### Calculated effective hole mass, density and mean nearest-neighbour distance of crystals that contain tin

The effective hole mass, density and mean nearest-neighbour distance of 8 crystals that contain tin in this table come from PBEsol calculations in GPAW. Mean atomic masses come from the formulas, not from the calculations.

```
crystal            structure  hole mass (mₑ)  density (g/cm³)  mean nearest-neighbour distance (Å)  mean atomic mass (u)
HfSnPb2O6                R3m            0.89            9.579                                2.115                    81
SiSn3O8                 Pmm2            1.65            6.401                                1.923                    43
KSnF3       cubic perovskite            0.20            3.570                                2.512                    43
SnSiO3      cubic perovskite            0.36            6.492                                1.992                    39
TiSi2SnO8                 P3            1.53            2.508                                1.708                    29
TiSnS4                 I-4m2            1.16            3.455                                2.424                    49
TiSnO3                  I4/m            0.74            5.061                                1.896                    43
Cs2SnPbCl6            P4/mmm            0.11            3.885                                2.994                    80
```

The effective hole mass is largest for SiSn3O8, at 1.65 mₑ, and smallest for Cs2SnPbCl6, at 0.11 mₑ. A smaller mean nearest-neighbour distance is mostly found in crystals whose effective hole mass is larger.

Compare TiSnS4 and SnSiO3: the effective hole mass is larger for TiSnS4 (1.16 mₑ, against 0.36 mₑ), but the mean nearest-neighbour distance is larger (2.424 Å, against 1.992 Å). Mean effective hole mass: 1.18 mₑ for the 3 crystals that contain silicon, 0.62 mₑ for the rest. Calculations of this kind leave open whether all these crystals can be made. Some exist only on paper.